### Elastic constant C44, shear modulus and elastic constant C12 of crystals that contain gallium

For each of 11 crystals that contain gallium, the workflow calculated the elastic constant C44, shear modulus and elastic constant C12 with SevenNet-l3i5, using SevenNet. The results are collected in the following table.

```
crystal,C44 (GPa),shear modulus (GPa),C12 (GPa)
Ga2Au (antifluorite),3.45,4.04,66
GaCuS2 (P6_3/mmc),4.51,17.18,37
Sc2GaInSe6 (R3),9.27,12.68,41
GaInSb2 (R3m),12.58,14.52,24
GaAuPdSn (P3m1),13.65,8.18,80
GaIn3Sb2P2 (R3m),17.05,18.45,31
HfTiGaCuO6 (R3),19.84,35.14,150
LiGa2CuSe4 (I-4),25.27,19.05,35
Mg3AlGaO6 (R3m),53.51,47.55,151
Mn3Ga (Pm-3n),67.34,71.52,168
GaInN2 (P-4m2),95.42,65.80,58
```

Across the table, crystals with a higher shear modulus mostly have a higher elastic constant C44 as well, although the link is not strict. The comparison between GaCuS2 and GaAuPdSn departs from this pattern, since GaCuS2 has the higher shear modulus, 17.18 GPa against 8.18 GPa, while its elastic constant C44 is lower, 4.51 GPa against 13.65 GPa.